## Crystals that contain indium and their band gaps

The table below holds 14 crystals that contain indium. Its columns give the band gaps. The values come from calculations with HSE06@PBE in GPAW. The crystal structures were relaxed beforehand with PBE. Note the difference in origin: the mean atomic mass is set by the formula, while the other values are calculated.

| crystal | structure | band gap (eV) | mean atomic mass (u) |
|---|---|---|---|
| NaInO2 | R-3m | 3.27 | 42 |
| Al2InP3 | P3m1 | 1.99 | 44 |
| In2Se3 | Imm2 | 1.01 | 93 |
| In2Te5 | I4/m | 1.64 | 124 |
| InAlN2 | I-42d | 2.36 | 42 |
| Be2InN2Cl | P-6m2 | 2.00 | 33 |
| GaInTeS | C2 | 1.20 | 86 |
| Al3InP4 | Cm | 2.40 | 40 |
| LiInSe2 | R3m | 0.96 | 70 |
| AlInHgTe2Se2 | C2 | 1.43 | 108 |
| InBN2 | P-4m2 | 1.80 | 38 |
| Al3Ga2InP6 | Cm | 2.24 | 43 |
| Al2InN3 | P3m1 | 2.19 | 35 |
| InAu7O4 | C2/m | 1.02 | 130 |

Crystals with a higher mean atomic mass mostly have a smaller band gap. This is a tendency, not a strict rule. One exception is NaInO2 against Be2InN2Cl. NaInO2 has the higher mean atomic mass (42 u against 33 u). Yet its band gap is larger: 3.27 eV against 2.00 eV. In2Te5 and LiInSe2 give another counterexample. Here In2Te5 has a higher mean atomic mass than LiInSe2, at 124 u versus 70 u. But the band gap of In2Te5 is larger, at 1.64 eV versus 0.96 eV. NaInO2 has the largest band gap here, 3.27 eV. LiInSe2 has the smallest, 0.96 eV.